**Crystals of space group C2/m that contain oxygen: band gaps**

Here are band gaps for 6 crystals of space group C2/m that contain oxygen. None of these are measured. They were calculated with r2SCAN0 in VASP. These calculations start from structures relaxed with r2SCAN. Unlike the other columns, the mean atomic mass is not computed. The formula gives it.

| crystal | band gap (eV) | mean atomic mass (u) |
|---|---|---|
| V2ZnO6 | 4.600 | 29 |
| Y2Ti2O7 | 6.718 | 35 |
| La2AlFeO6 | 5.019 | 46 |
| AlWO4 | 3.324 | 46 |
| KTlO | 2.818 | 86 |
| CsTlO | 3.160 | 118 |

Mean atomic mass and band gap tend to move in opposite directions. Where the mean atomic mass is higher, the band gap is usually smaller. Compare Y2Ti2O7 with V2ZnO6. Y2Ti2O7 has the higher mean atomic mass: 35 u against 29 u. Its band gap is larger, though: 6.718 eV against 4.600 eV. The largest band gap in the table belongs to Y2Ti2O7. The smallest belongs to KTlO.